# Calculated values of band gaps for crystals that contain sulfur

Using the unnamed code, we computed the band gaps of 10 crystals that contain sulfur at the PBEsol level. The results are listed in the table. The mean atomic mass is determined by the composition and is therefore not an outcome of the calculations.

| crystal | structure | mean atomic mass (u) | band gap (eV) |
|---|---|---|---|
| TiS2 | rutile | 37.33 | 0.00 |
| YS | rock salt | 60.48 | 0.00 |
| NiCuS2 | P3m1 | 46.59 | 0.00 |
| KCSN | Pbcm | 24.29 | 3.92 |
| ZrS2 | Fd-3m | 51.78 | 0.28 |
| ZnHgTeS | R3m | 106.41 | 0.00 |
| Cu2BiSbS4 | Pmn2_1 | 73.26 | 0.54 |
| Ag4As4Se7S | R3m | 82.25 | 0.00 |
| In2S3 | Imm2 | 65.16 | 0.71 |
| Pb6Te4SeS | Cmmm | 155.39 | 0.19 |

Across the crystals listed, the band gap gives no reliable indication of the mean atomic mass.

As is usual for PBEsol, the calculated band gaps are expected to be smaller than measured ones.